# Mean nearest-neighbour distance, density of states near the Fermi level and bulk modulus of crystals of two elements

Below are mean nearest-neighbour distance, density of states near the Fermi level and bulk modulus for 12 crystals of two elements. These are calculated values, obtained with r2SCAN in the unnamed plane-wave code.

```
crystal     structure  mean nearest-neighbour distance (Å)  DOS within 0.2 eV of the Fermi level (states/eV per atom)  bulk modulus (GPa)
TaO             Pm-3m                                2.104                                                      0.262               282.9
PtSi      zinc blende                                2.333                                                      0.387               135.4
Cr3Ge2          P-6m2                                2.349                                                      0.621               192.1
PtSi2            Pnnm                                2.392                                                      0.311               161.3
Pt2Si    antifluorite                                2.467                                                      0.536               230.1
Ni2Ir7          P-31m                                2.632                                                      1.177               341.0
Ge3Sn5          P-43m                                2.690                                                      0.028                50.8
In2Ni          I4/mcm                                2.707                                                      0.415                76.8
IrPb        NiAs type                                2.778                                                      0.436               143.7
Cd3Pd      Cu3Au type                                2.971                                                      0.294                94.9
YCd3            Fm-3m                                3.087                                                      0.307                65.1
YSb         rock salt                                3.104                                                      0.110                63.8
```

The mean nearest-neighbour distance and the bulk modulus tend to move in opposite directions in this table. Compare Ni2Ir7 with PtSi. The mean nearest-neighbour distance is 2.632 Å for Ni2Ir7 and 2.333 Å for PtSi. The bulk modulus is 341.0 GPa for Ni2Ir7 and 135.4 GPa for PtSi, so Ni2Ir7 has the higher bulk modulus despite its larger mean nearest-neighbour distance. The bulk modulus ranges from 50.8 GPa for Ge3Sn5 to 341.0 GPa for Ni2Ir7.